The change in volume per atom and density of states near the Fermi level shown below were not measured but calculated, with PBE in CP2K 2026.2, for 10 point defects in crystals that contain nickel.

```json
[
  {"crystal": "SrNi2As2", "crystal structure": "I4/mmm", "defect": "25% P, +3% biaxial strain in the (001) plane", "change in volume (%)": -2.2, "DOS within 0.4 eV of the Fermi level (states/eV per atom)": 0.6},
  {"crystal": "Ni3PtSi4", "crystal structure": "P4mm", "defect": "16.7% Co", "change in volume (%)": -0.8, "DOS within 0.4 eV of the Fermi level (states/eV per atom)": 0.2},
  {"crystal": "Al3Ni5", "crystal structure": "Cmmm", "defect": "5% Cu, −2% biaxial strain in the (001) plane", "change in volume (%)": 0.4, "DOS within 0.4 eV of the Fermi level (states/eV per atom)": 0.5},
  {"crystal": "YNi2B2C", "crystal structure": "I4/mmm", "defect": "10% Cu", "change in volume (%)": 0.7, "DOS within 0.4 eV of the Fermi level (states/eV per atom)": 0.4},
  {"crystal": "NiPtSi2", "crystal structure": "Pmc2_1", "defect": "25% Cu", "change in volume (%)": 1.4, "DOS within 0.4 eV of the Fermi level (states/eV per atom)": 0.3},
  {"crystal": "LuNi2B2C", "crystal structure": "I4/mmm", "defect": "10% Al", "change in volume (%)": 1.6, "DOS within 0.4 eV of the Fermi level (states/eV per atom)": 0.4},
  {"crystal": "Co2NiS4", "crystal structure": "spinel", "defect": "Pt-doped, cell of 28 atoms", "change in volume (%)": 2.3, "DOS within 0.4 eV of the Fermi level (states/eV per atom)": 0.6},
  {"crystal": "NiRu", "crystal structure": "R-3m", "defect": "25% Pt, −0.8% biaxial strain in the (0001) plane", "change in volume (%)": 3.6, "DOS within 0.4 eV of the Fermi level (states/eV per atom)": 1.4},
  {"crystal": "CoNiSi4", "crystal structure": "Pmmn", "defect": "Pt-doped, cell of 24 atoms", "change in volume (%)": 3.6, "DOS within 0.4 eV of the Fermi level (states/eV per atom)": 0.2},
  {"crystal": "Ni8Si3Ge", "crystal structure": "Pm", "defect": "12.5% Au", "change in volume (%)": 6.8, "DOS within 0.4 eV of the Fermi level (states/eV per atom)": 0.5}
]
```

For these crystals, the density of states near the Fermi level varies without any clear link to the change in volume per atom. Averaged over the 4 crystals that contain silicon, the density of states near the Fermi level is 0.3 states/eV per atom. For all the other crystals, the average is 0.7 states/eV per atom.